This table gives calculated mean nearest-neighbour distance and density for 9 crystals of space group Pm. All values come from PBEsol calculations that we run in the unnamed plane-wave code.

| crystal | mean nearest-neighbour distance (Å) | density (g/cm³) |
|---|---|---|
| Ta7NbC2N2 | 2.158 | 14.5 |
| Nb3Ir3Si2GeSn | 2.487 | 10.7 |
| Ge2SnPb | 2.611 | 6.6 |
| GaIn3Sb2AsP | 2.557 | 5.5 |
| AlGa2InSb3As | 2.592 | 5.2 |
| MnNiB2P2 | 2.007 | 5.2 |
| AlGa | 2.836 | 4.8 |
| HfTiSi4N8 | 1.767 | 4.5 |
| AlGaAsP | 2.384 | 3.9 |

The density does not follow the mean nearest-neighbour distance in any clear way here. Of all the crystals here, AlGa shows the largest mean nearest-neighbour distance, at 2.836 Å, while HfTiSi4N8 shows the smallest mean nearest-neighbour distance, at 1.767 Å.